This table collects calculated values of gap between filled and empty levels and maximum atomic spin moment for 9 point defects in crystals that contain oxygen. The calculations used r2SCAN+D3(BJ) as implemented in GPAW. The calculations start from structures relaxed with another method, PBE.

| crystal | crystal structure | defect | gap between filled and empty levels (eV) | max. spin moment of an atom (μB) |
|---|---|---|---|---|
| CsLiSO4 | P6_3 | S vacancy, cell of 27 atoms | 2.00 | 0.99 |
| SnSiO4 | Cmmm | 12.5% N, +3% biaxial strain in the (010) plane | 1.70 | 0.34 |
| SiGe3O8 | P2/m | 12.5% N | 1.40 | 0.32 |
| SiO2 | C2 | Ga-doped, cell of 24 atoms | 0.16 | 0.18 |
| Zn2SiO4 | I-42d | Sb-doped, cell of 28 atoms | 0.15 | 0.28 |
| MgZn2CdO4 | P3m1 | O vacancy (site 3 of 8), cell of 47 atoms | 0.07 | 0.00 |
| Zn2Al3GaO8 | R-3m | Zn-on-Al antisite, cell of 28 atoms | 0.00 | 0.12 |
| MgZnGe2O6 | R3 | 25% Ga | 0.00 | 0.11 |
| AlGaO3 | R3c | Al vacancy, cell of 39 atoms | 0.00 | 0.33 |

The gap between filled and empty levels broadly follows the maximum atomic spin moment. The Al vacancy in AlGaO3 and Ga-doped SiO2 form an exception. The maximum atomic spin moment of the Al vacancy in AlGaO3 (0.33 μB) is larger than that of Ga-doped SiO2 (0.18 μB). Even so, the gap between filled and empty levels of the Al vacancy in AlGaO3 (0.00 eV) is smaller than that of Ga-doped SiO2 (0.16 eV).